The band gap and effective hole mass of 6 crystals of space group R3m that contain selenium were computed with LAK. VASP 6.6.1 was used for all runs, and the table shows the results. These calculations start from structures relaxed with a different method, PBE+D3(BJ). Calculations of this kind do not tell us whether each crystal can be made. Some of them exist only on paper.

```
crystal	band gap (eV)	hole mass (mₑ)
BiSbTeSe2	0.672	0.126
Ga2In2Se3S	1.121	0.289
InSbTeSe2	0.584	0.503
WSeS	1.023	0.636
MoSeS	0.856	0.718
MoTeSe	0.736	0.966
```

No clear link between the effective hole mass and the band gap appears in these results.